## Calculated elastic constant C13, Poisson's ratio and density: crystals of space group R-3m

The table lists elastic constant C13, Poisson's ratio and density for 9 crystals of space group R-3m. All values were calculated with PET-MAD-S 1.6 in UPET.

| crystal | C13 (GPa) | Poisson's ratio | density (g/cm³) |
|---|---|---|---|
| Ta8C5 | 161 | 0.2748 | 14.702 |
| Ag3Au2 | 79 | 0.3808 | 13.579 |
| Ta4NbC5 | 189 | 0.2675 | 13.065 |
| W2Mo5 | 129 | 0.2796 | 12.663 |
| Zr2Hf3N5 | 157 | 0.2512 | 11.044 |
| Hf3Si3N8 | 127 | 0.2406 | 8.086 |
| Zn6Bi3As | 42 | 0.4357 | 7.187 |
| KScTe2 | 8 | 0.1181 | 4.339 |
| K4CdSb2 | 5 | 0.3196 | 2.706 |

The density and the elastic constant C13 tend to rise together in this table. One exception is Ag3Au2. Its density of 13.579 g/cm³ exceeds the 11.044 g/cm³ of Zr2Hf3N5. Its elastic constant C13, 79 GPa, is nevertheless lower than the 157 GPa of Zr2Hf3N5. Of the crystals in the table, Ta4NbC5 has the highest elastic constant C13, at 189 GPa. The lowest elastic constant C13 belongs to K4CdSb2, at 5 GPa.